Mean nearest-neighbour distance and band gap of crystals that contain tellurium: calculated values

Calculations with LDA in GPAW provided the mean nearest-neighbour distance and band gap of the 12 crystals that contain tellurium collected in the following table.

| crystal | structure | mean nearest-neighbour distance (Å) | band gap (eV) |
|---|---|---|---|
| Ga2GeTe | R3m | 2.49 | 0.0 |
| GaTe | NiAs type | 2.89 | 0.0 |
| Bi2TeO2 | I4/mmm | 2.52 | 0.0 |
| InTe | R3m | 2.77 | 0.2 |
| Mo2TeSe2S | P3m1 | 2.50 | 0.4 |
| Zn8Cd2Te3Se4S3 | Pm | 2.40 | 0.6 |
| Na2Sb2Te3Se | Pm | 2.96 | 0.7 |
| Al2HgTe4 | I-4 | 2.64 | 1.1 |
| Ba3SrTe4 | Pm-3m | 3.40 | 1.3 |
| Mg6Te2SeS3 | P3m1 | 2.49 | 1.3 |
| Mg2TeSe | R3m | 2.60 | 1.7 |
| Mg2TeSe | P-4m2 | 2.61 | 1.9 |

Of all the entries, Ba3SrTe4 shows the largest mean nearest-neighbour distance (3.40 Å), while Zn8Cd2Te3Se4S3 shows the smallest mean nearest-neighbour distance (2.40 Å). The values given here reveal no systematic dependence of the band gap on the mean nearest-neighbour distance. Although the mean nearest-neighbour distance of Bi2TeO2 (2.52 Å) is close to that of Mg6Te2SeS3 (2.49 Å), the two crystals differ markedly in band gap: 0.0 eV against 1.3 eV. Calculations with LDA ordinarily yield band gaps below the experimental values.